In what follows, 9 films that contain iron are compared by their mean nearest-neighbour distance and surface energy, all calculated with CHGNet 0.3.0 in the chgnet package.

```
crystal         crystal structure    film  mean nearest-neighbour distance (Å)  surface energy (J/m²)
BaFe2As2(101)              I4/mmm   7.6 Å                                 2.53                   0.43
Fe3Sn(110)                  Fm-3m   4.2 Å                                 2.46                   0.66
CaFe2As2(101)              I4/mmm  11.2 Å                                 2.45                   0.72
FeNi(101)                  P4/mmm  16.5 Å                                 2.48                   1.08
FeCoPt(11-20)                P3m1   5.3 Å                                 2.43                   1.30
Fe2Si(10-10)                P-3m1  10.2 Å                                 2.33                   1.30
Al2Fe3Si3(100)                P-1   8.4 Å                                 2.29                   1.39
FeNiB2(010)                  Amm2   7.1 Å                                 1.95                   1.56
Fe3CoB2(110)                 Fmm2   3.6 Å                                 1.99                   1.56
```

Of the crystals listed, BaFe2As2(101) has the largest mean nearest-neighbour distance, 2.53 Å, and FeNiB2(010) the smallest, 1.95 Å. In general, a larger mean nearest-neighbour distance goes with a lower surface energy, though not in every case. One exception is FeNi(101): its mean nearest-neighbour distance is larger than that of Fe3Sn(110) (2.48 Å against 2.46 Å), yet its surface energy, 1.08 J/m², is higher than that of Fe3Sn(110), 0.66 J/m². For CaFe2As2(101) and FeCoPt(11-20), the mean nearest-neighbour distance is close (2.45 Å and 2.43 Å), whereas the surface energy is not (0.72 J/m² and 1.30 J/m²).